### Lattice parameter a, density and band gap computed for crystals of space group Fm-3m that contain iodine

For 10 crystals of space group Fm-3m that contain iodine we compute the lattice parameter a, density and band gap with PBEsol, using VASP 6.6.1, and collect the results in the table below.

| crystal | a (Å) | density (g/cm³) | band gap (eV) |
|---|---|---|---|
| RbPb2IO6 | 8.63 | 7.46 | 2.0 |
| Cs2AuAsI6 | 11.49 | 5.68 | 0.0 |
| NaSr2IO6 | 8.10 | 5.25 | 2.6 |
| K2AgWI6 | 11.31 | 5.19 | 0.0 |
| Rb2LiSbI6 | 11.74 | 4.36 | 1.6 |
| K2AgBiI6 | 11.88 | 4.58 | 0.6 |
| Cs2KScI6 | 12.25 | 4.02 | 2.3 |
| Cs2LiSbI6 | 11.79 | 4.68 | 1.6 |
| K2LuAgI6 | 11.72 | 4.63 | 2.0 |
| K2CuBiI6 | 11.62 | 4.71 | 0.2 |

As a rule, though not without exception, the crystals with the higher density show the smaller lattice parameter a. One exception concerns RbPb2IO6 and NaSr2IO6: RbPb2IO6 has the higher density, 7.46 g/cm³ compared with 5.25 g/cm³, but its lattice parameter a, 8.63 Å, is larger than the 8.10 Å of NaSr2IO6.

The band gaps from PBEsol tend to be smaller than those found by measurement.